Maximum zone-centre phonon frequency without LO shift and lattice parameter a across crystals of space group Pm-3n

The table below lists the maximum zone-centre phonon frequency without LO shift and lattice parameter a of 7 crystals of space group Pm-3n, calculated with r2SCAN in the unnamed plane-wave code.

```json
[
  {"crystal": "V3Pb", "max. phonon at Γ, no LO shift (cm⁻¹)": 238.02, "a (Å)": 4.991},
  {"crystal": "Ta3Sb", "max. phonon at Γ, no LO shift (cm⁻¹)": 215.24, "a (Å)": 5.269},
  {"crystal": "V3Si", "max. phonon at Γ, no LO shift (cm⁻¹)": 350.50, "a (Å)": 4.677},
  {"crystal": "V3Ge", "max. phonon at Γ, no LO shift (cm⁻¹)": 278.54, "a (Å)": 4.736},
  {"crystal": "V3Sn", "max. phonon at Γ, no LO shift (cm⁻¹)": 261.82, "a (Å)": 4.935},
  {"crystal": "Ti3Ir", "max. phonon at Γ, no LO shift (cm⁻¹)": 322.61, "a (Å)": 4.995},
  {"crystal": "V3As", "max. phonon at Γ, no LO shift (cm⁻¹)": 323.77, "a (Å)": 4.705}
]
```

On the whole, crystals with a larger lattice parameter a tend to have a lower maximum zone-centre phonon frequency without LO shift, although the trend is not without exceptions. Looking closely, Ti3Ir and V3Sn do not fit the pattern. The lattice parameter a is 4.995 Å for Ti3Ir and 4.935 Å for V3Sn, while the maximum zone-centre phonon frequency without LO shift is 322.61 cm⁻¹ for Ti3Ir and 261.82 cm⁻¹ for V3Sn, so the maximum zone-centre phonon frequency without LO shift of Ti3Ir is higher. Although the lattice parameter a of V3Pb, 4.991 Å, is close to that of Ti3Ir, 4.995 Å, the maximum zone-centre phonon frequency without LO shift of the two is clearly different: 238.02 cm⁻¹ against 322.61 cm⁻¹.